# Volume per atom and density across a set of crystals of space group R3m

The entries of the following table give the volume per atom and density of 12 crystals of space group R3m, as computed with PBEsol in VASP.

```
crystal       volume per atom (Å³)  density (g/cm³)
NbSi6C7                      10.85            3.777
Nb2Co9W                      11.36           10.961
YAlIn2N4                     11.94            6.978
Ca3SbPO8                     13.02            3.934
Co2NiRu2Si10                 13.47            5.423
HfSi3Ge2C2                   14.76            6.074
NiSe                         15.32            7.460
AlGa2InP4                    21.46            3.918
Ga5SbAsP3                    22.19            4.777
In5As4P                      27.67            5.429
Cd4TeSeS2                    27.84            5.370
InAuAsCl                     27.91            6.280
```

Neither a rising nor a falling tendency of the density with the volume per atom can be made out in these data. The density of a crystal is its mean atomic mass divided by its volume per atom. With the mass in u and the volume in Å³, multiplying by 1.6605 gives the density in g/cm³.